# Calculated band gaps of crystals that contain lithium

This table contains 10 crystals that contain lithium. Their band gaps were not taken from experiment but calculated with r2SCAN in GPAW. These calculations were performed on structures that had already been relaxed at the PBEsol level. No calculation is required for the mean atomic mass, which is fixed by the formula.

\begin{tabular}{lrr}
\hline
crystal & mean atomic mass (u) & band gap (eV) \\
\hline
LiAgPd2 (Heusler) & 82 & 0.0 \\
LiZn (CsCl type) & 36 & 0.0 \\
NaLiHgTe2 (P-4m2) & 97 & 0.8 \\
LiAuCl2 (P4/mmm) & 69 & 0.9 \\
KLiTa2O6 (R32) & 50 & 3.0 \\
NaLiS (half-Heusler) & 21 & 3.8 \\
LiNbO3 (C2/m) & 30 & 4.1 \\
LiTaO3 (Cmcm) & 47 & 4.2 \\
NaLiO (Pnma) & 15 & 4.4 \\
Li2O (antifluorite) & 10 & 5.8 \\
\hline
\end{tabular}

A tendency is seen for the band gap to be smaller where the mean atomic mass is higher. Against this tendency, the band gap of LiAuCl2 (0.9 eV) is larger than that of LiZn (0.0 eV), even though the mean atomic mass of LiAuCl2 (69 u) is higher than that of LiZn (36 u).

A further exception is found for LiTaO3 and NaLiS: the mean atomic mass of LiTaO3 is higher (47 u against 21 u), yet its band gap is larger (4.2 eV against 3.8 eV). The 5 crystals that contain oxygen have a mean band gap of 4.3 eV, the remaining ones a mean of 1.1 eV.